Calculated values (HSE06, the unnamed code) of the minimum direct gap and ionisation energy for 13 films that contain oxygen follow. Relaxation of the structures was done first, with r2SCAN.

```json
[
  {"crystal": "Sr2Ca2BiSbO(100)", "crystal structure": "I4mm", "film": "9.5 Å", "minimum direct gap (eV)": 0.4, "ionisation energy (eV)": 2.84},
  {"crystal": "ZrO2(101)", "crystal structure": "P4_2/nmc", "film": "11.8 Å", "minimum direct gap (eV)": 5.4, "ionisation energy (eV)": 7.76},
  {"crystal": "NaCoO2(11-20)", "crystal structure": "R-3m", "film": "10.1 Å", "minimum direct gap (eV)": 2.6, "ionisation energy (eV)": 4.88},
  {"crystal": "Li2VO2F(110)", "crystal structure": "C2/m", "film": "7.9 Å", "minimum direct gap (eV)": 1.8, "ionisation energy (eV)": 3.81},
  {"crystal": "Th2CeO6(001)", "crystal structure": "Immm", "film": "5.8 Å", "minimum direct gap (eV)": 3.1, "ionisation energy (eV)": 4.85},
  {"crystal": "ZrTiO4(100)", "crystal structure": "Pmma", "film": "5.8 Å", "minimum direct gap (eV)": 4.2, "ionisation energy (eV)": 7.44},
  {"crystal": "ScInCu2O4(11-20)", "crystal structure": "P-3m1", "film": "6.5 Å", "minimum direct gap (eV)": 1.8, "ionisation energy (eV)": 5.13},
  {"crystal": "KLaTiO4(100)", "crystal structure": "P4/nmm", "film": "5.7 Å", "minimum direct gap (eV)": 4.0, "ionisation energy (eV)": 5.08},
  {"crystal": "HfO2(110)", "crystal structure": "P4_2/mnm", "film": "10.4 Å", "minimum direct gap (eV)": 4.6, "ionisation energy (eV)": 7.97},
  {"crystal": "LiNbO2(11-20)", "crystal structure": "P6_3/mmc", "film": "7.2 Å", "minimum direct gap (eV)": 1.0, "ionisation energy (eV)": 3.27},
  {"crystal": "LuVO4(110)", "crystal structure": "I4_1/amd", "film": "5.0 Å", "minimum direct gap (eV)": 4.7, "ionisation energy (eV)": 8.69},
  {"crystal": "NbVO5(010)", "crystal structure": "Cm", "film": "3.7 Å", "minimum direct gap (eV)": 3.9, "ionisation energy (eV)": 7.91},
  {"crystal": "CaRu2O6(11-20)", "crystal structure": "P-31m", "film": "10.4 Å", "minimum direct gap (eV)": 0.5, "ionisation energy (eV)": 5.49}
]
```

Of all entries, ZrO2(101) has the largest minimum direct gap, at 5.4 eV, and Sr2Ca2BiSbO(100) the smallest, at 0.4 eV. The tendency is clear but not strict: a larger minimum direct gap usually means a higher ionisation energy. Th2CeO6(001) and CaRu2O6(11-20) do not fit. The minimum direct gap is larger for Th2CeO6(001) (3.1 eV against 0.5 eV), while the ionisation energy of Th2CeO6(001) is lower (4.85 eV against 5.49 eV).